A table of volumes per atom for crystals that contain gallium

The table gives calculated volumes per atom for 14 crystals that contain gallium. The calculations were done in VASP 6.6.1 at the r2SCAN+D4 level. Unlike the other columns, the mean atomic mass is taken from the formula and not from the calculations.

```
crystal     structure  mean atomic mass (u)  volume per atom (Å³)
Ga2AsP          P-4m2                 61.34                  21.2
Ga2Se2S3         C2/m                 56.22                  22.8
GaInCu2O4        P2/m                 46.95                  12.2
AlGa2As3         P3m1                 65.20                  22.6
GaTe        rock salt                 98.66                  24.7
AlGa4Sb3N2        R3m                 69.92                  20.9
Ga4SbP3         P-43m                 61.70                  21.9
GaBP2           P-4m2                 35.62                  15.5
GaInSb2         P-4m2                107.02                  31.6
Ga2InP3        P6_3mc                 57.86                  21.8
GaTlS2           P3m1                 84.56                  24.3
Zn2GaIn3O8       R-3m                 48.07                  12.1
Ga4P3N          P-43m                 48.23                  17.5
GaS               R3m                 50.89                  21.7
```

Most of the time, the crystals whose volume per atom is larger are also the ones whose mean atomic mass is higher. This does not hold for Ga2Se2S3 and AlGa4Sb3N2, though: the volume per atom of Ga2Se2S3 is larger (22.8 Å³ compared with 20.9 Å³), yet its mean atomic mass is lower than that of AlGa4Sb3N2 (56.22 u compared with 69.92 u). For the 3 crystals in the table that contain antimony, the mean volume per atom comes to 24.8 Å³. For all the others it is 19.7 Å³. The largest volume per atom we found belongs to GaInSb2, at 31.6 Å³. The smallest belongs to Zn2GaIn3O8, at 12.1 Å³.